### Table of mean nearest-neighbour distance and formation energy, crystals of space group P-1

Listed here are 9 crystals of space group P-1 together with their mean nearest-neighbour distance and formation energy, each calculated with PET-OMAD-S in UPET 0.3.1.

```
crystal        mean nearest-neighbour distance (Å)  formation energy (eV/atom)
Hf4ZnAl4Ga2Ag                               2.7253                     -0.4207
Tl2SiSe3                                    2.5410                     -0.4299
PdPtAs4                                     2.4258                     -0.2760
RuP4                                        2.2130                     -0.5206
RuSb4                                       2.6220                     -0.0462
Sc3Al2InN6                                  2.1051                     -1.3700
HfTa2Nb2C5                                  2.2145                     -0.7558
ReSb4                                       2.6378                      0.1834
RuAs4                                       2.4306                     -0.1868
```

There is a general tendency for the mean nearest-neighbour distance to be larger in crystals whose formation energy is higher. The tendency does not hold for PdPtAs4 and Tl2SiSe3. Although the formation energy of PdPtAs4 is higher (-0.2760 eV/atom, compared with -0.4299 eV/atom), its mean nearest-neighbour distance of 2.4258 Å is smaller than the 2.5410 Å of Tl2SiSe3. Along RuP4 -0.5206 eV/atom, RuAs4 -0.1868 eV/atom, RuSb4 -0.0462 eV/atom, where a single element moves down its group, each step brings a larger value of the formation energy.